# Calculated values of density of states at the Fermi level, band gap and density for a set of crystals of space group P-3m1 that contain oxygen

This table collects 6 crystals of space group P-3m1 that contain oxygen. Their density of states at the Fermi level, band gap and density were calculated with the unnamed code at the r2SCAN level. Keep in mind that the mean atomic mass comes from the chemical formula, not from the calculations.

```
crystal,DOS at the Fermi level (states/eV per atom),mean atomic mass (u),band gap (eV),density (g/cm³)
Hf4In2BO,0.46,121.30,0.000,11.236
Zr4In2BO,0.54,77.67,0.000,6.907
V4In2BO,0.68,57.53,0.000,6.882
Ti4In2NO,0.62,56.39,0.000,6.561
Ti4In2BO,0.55,55.99,0.000,6.055
Ti4In2SiO,0.75,58.15,0.000,5.834
```

The density spans from 5.834 g/cm³ for Ti4In2SiO up to 11.236 g/cm³ for Hf4In2BO. The density of states at the Fermi level mostly runs against the density: when the density is higher, the density of states at the Fermi level is usually lower. The trend does not hold for V4In2BO and Ti4In2BO. V4In2BO has a higher density than Ti4In2BO (6.882 g/cm³ and 6.055 g/cm³). Its density of states at the Fermi level of 0.68 states/eV per atom is still higher than the 0.55 states/eV per atom of Ti4In2BO. Zr4In2BO and V4In2BO have nearly the same density (6.907 g/cm³ and 6.882 g/cm³), but their densities of states at the Fermi level clearly differ: 0.54 states/eV per atom against 0.68 states/eV per atom. The density increases step by step through Ti4In2BO 6.055 g/cm³, Zr4In2BO 6.907 g/cm³, Hf4In2BO 11.236 g/cm³, a series in which only one element changes, down a single group. Calculations of this kind do not show whether all of these crystals can actually be made, and some of them exist only on paper.